This table contains 6 crystals that contain titanium and their basal-plane Drude plasma energy, basal-plane product of resistivity and mean free path and mean nearest-neighbour distance, each calculated with PBEsol in the unnamed plane-wave code.

```
crystal           basal-plane Drude plasma energy (eV)  basal-plane product of resistivity and mean free path (×10⁻¹⁶ Ω m²)  mean nearest-neighbour distance (Å)
TiN (P6_3/mmc)                                   5.253                                                                9.503                                 2.01
TiVC (P4/nmm)                                    4.365                                                                8.692                                 2.01
TiN (R3m)                                        2.063                                                               32.620                                 2.08
Sc2TiN3 (P-3m1)                                  5.035                                                               12.339                                 2.17
TiAl4Cu (I4/mmm)                                 3.652                                                               14.397                                 2.62
Ti2Mo (I4/mmm)                                   5.687                                                                5.225                                 2.67
```

No consistent relation between the mean nearest-neighbour distance and the basal-plane Drude plasma energy is apparent here.